Below you will find 14 crystals of space group R-3m. Their transverse speed of sound, bulk modulus and mean nearest-neighbour distance were computed with PET-OMat-S in UPET 0.3.1.

\begin{tabular}{lrrr}
\hline
crystal & transverse speed of sound (km/s) & bulk modulus (GPa) & mean nearest-neighbour distance (Å) \\
\hline
Ni2Cu2Ir & 2.7 & 192 & 2.53 \\
Fe2PI & 2.5 & 42 & 2.41 \\
GePb4Te5 & 1.6 & 38 & 3.21 \\
Ti7CN6 & 5.5 & 270 & 2.13 \\
ZrV4N5 & 4.2 & 266 & 2.09 \\
Mg6Sb3As & 2.5 & 39 & 2.75 \\
Co3Ru2Si10 & 3.1 & 155 & 2.35 \\
Ge2SeS & 2.6 & 58 & 2.76 \\
Cd4SnSe3S2 & 2.1 & 60 & 2.83 \\
FeNi4S8 & 2.5 & 60 & 2.28 \\
Hf3Si3N8 & 4.1 & 231 & 1.90 \\
RbBiSe2 & 1.8 & 31 & 3.12 \\
GaFe6Si & 2.9 & 164 & 2.41 \\
Mn6GaInC2 & 2.9 & 130 & 2.08 \\
\hline
\end{tabular}

Crystals with a higher bulk modulus tend to have a higher transverse speed of sound as well, though not in every case. The tendency does not hold for Ni2Cu2Ir and Co3Ru2Si10. The bulk modulus of Ni2Cu2Ir is 192 GPa and that of Co3Ru2Si10 is 155 GPa, but the transverse speed of sound of Ni2Cu2Ir (2.7 km/s) is lower than that of Co3Ru2Si10 (3.1 km/s).

We see the same kind of exception with Cd4SnSe3S2 and Fe2PI. With 60 GPa, Cd4SnSe3S2 has a higher bulk modulus than Fe2PI at 42 GPa, but Cd4SnSe3S2 has a transverse speed of sound of 2.1 km/s, which is lower than the 2.5 km/s found for Fe2PI. Taking only the 3 crystals that contain nitrogen, the mean transverse speed of sound comes to 4.6 km/s. The rest of the table gives 2.5 km/s. The highest transverse speed of sound in the table belongs to Ti7CN6 (5.5 km/s). The lowest transverse speed of sound belongs to GePb4Te5 (1.6 km/s).